This table reports the formation energy, shear modulus and bulk modulus of 13 crystals that contain molybdenum, calculated with PET-OMAD-S using UPET 0.3.1.

| crystal | formation energy (eV/atom) | shear modulus (GPa) | bulk modulus (GPa) |
|---|---|---|---|
| Mo3PC2 (R32) | −0.19 | 165.9 | 292 |
| Ti2WMoSi8 (C222) | −0.58 | 119.0 | 169 |
| TaV4Mo (F-43m) | −0.06 | 60.6 | 194 |
| Ti7MoN8 (P2/m) | −1.76 | 148.7 | 283 |
| ZrTaMoSi6 (P2) | −0.58 | 113.2 | 164 |
| W5MoN6 (P3m1) | −0.26 | 87.3 | 293 |
| V3MoN4 (P-6m2) | −1.23 | 236.1 | 324 |
| Ta2MoSi6 (C222) | −0.56 | 125.3 | 184 |
| NbMo3N4 (C2/m) | −0.77 | 205.3 | 327 |
| TaMoCN (R3m) | −0.59 | 116.1 | 288 |
| TaMo3N4 (P2/m) | −0.76 | 202.3 | 340 |
| TiWMo2Si8 (I-4m2) | −0.54 | 138.2 | 185 |
| Mo6SnPb (Pm-3) | 0.22 | 105.2 | 220 |

Of all entries, TaV4Mo has the lowest shear modulus at 60.6 GPa, whereas V3MoN4 reaches 236.1 GPa, the highest shear modulus listed. In most cases, a higher formation energy goes together with a lower shear modulus. One deviation concerns Mo3PC2 and TaMoCN, where the formation energy is higher for Mo3PC2 (−0.19 eV/atom, compared with −0.59 eV/atom for TaMoCN) but the shear modulus of Mo3PC2 (165.9 GPa) is higher than that of TaMoCN (116.1 GPa). The 6 crystals that contain nitrogen have a mean shear modulus of 166.0 GPa, compared with 118.2 GPa for the rest.

These calculations do not establish that all of the crystals can be made, and some of them exist only on paper.